Films that contain oxygen: surface energy and band gap

For 14 films that contain oxygen, surface energy and band gap were calculated with RPBE in SIESTA 5.4.2, and the table gives the results.

```
crystal       crystal structure    film  surface energy (J/m²)  band gap (eV)
SiO2(100)                rutile   6.3 Å                   0.90           4.38
ZrSiO4(110)            I4_1/amd   7.0 Å                   1.03           3.95
GeO2(0001)               P3_221   9.6 Å                   0.45           3.25
ZnP2O6(001)                C2/c   9.5 Å                   0.88           2.63
TiO2(100)              P4_2/mnm   9.2 Å                   0.43           2.41
SiGeO4(110)              I4_1md   8.6 Å                   0.63           2.40
In2O3(10-11)               R-3c   4.6 Å                   0.94           1.02
Ta2O5(010)                 Cmmm  19.7 Å                   0.48           0.93
VO2(001)               P4_2/mnm   4.3 Å                   1.28           0.00
PtOsO4(010)                Cmmm  12.9 Å                   0.72           0.00
HfWO4(010)                 Cmmm  10.5 Å                   0.71           0.00
VMnO4(100)                 Cmmm   9.4 Å                   0.55           0.00
CuO(101)               P4_2/mmc   5.1 Å                   0.54           0.00
Ti2O3(0001)                R-3c   6.9 Å                   1.38           0.00
```

Knowing the surface energy of a crystal here says little about its band gap.